Crystals that contain silver: maximum atomic spin moment and mean nearest-neighbour distance

We run PBEsol calculations in VASP 6.6.1 on 11 crystals that contain silver and collect their maximum atomic spin moment and mean nearest-neighbour distance in the table below. The mean atomic mass in the table doesn't come from the calculations. We get it straight from the formula.

| crystal | mean atomic mass (u) | max. spin moment of an atom (μB) | mean nearest-neighbour distance (Å) |
|---|---|---|---|
| AgRu3Si2 (P6/mmm) | 77.88 | 0.586 | 2.5212 |
| Mn2ZnAg (P4/mmm) | 70.78 | 3.389 | 2.6444 |
| ZrCrAgS4 (P2/m) | 54.19 | 2.744 | 2.4575 |
| CoAg (P4/mmm) | 83.40 | 1.762 | 2.6366 |
| FeAgAsCl (R3m) | 68.52 | 1.241 | 2.3893 |
| GdAl3Ag (I4mm) | 69.21 | 6.812 | 2.6316 |
| ZrCrAgS4 (P2_1/m) | 54.19 | 2.716 | 2.4659 |
| Co2NiAg (Pmm2) | 71.11 | 1.696 | 2.4697 |
| EuAg3Au2 (Cmmm) | 144.92 | 6.585 | 2.8411 |
| Al2Co2NiAg (P-4m2) | 56.40 | 1.848 | 2.4186 |
| MnAgF3 (cubic perovskite) | 43.96 | 4.332 | 2.2043 |

If we compare any two crystals, the one with the larger mean nearest-neighbour distance most often has the higher mean atomic mass as well. One exception shows up with ZrCrAgS4 (P2_1/m) and FeAgAsCl: ZrCrAgS4 (P2_1/m) has the larger mean nearest-neighbour distance (2.4659 Å against 2.3893 Å), and still its mean atomic mass is lower, 54.19 u against 68.52 u. Now look at Mn2ZnAg and AgRu3Si2, which give another exception. The mean nearest-neighbour distance of Mn2ZnAg is larger (2.6444 Å versus 2.5212 Å), but its mean atomic mass comes out lower than that of AgRu3Si2 (70.78 u versus 77.88 u). If we scan the mean nearest-neighbour distance column, EuAg3Au2 comes out on top and MnAgF3 ends up at the bottom.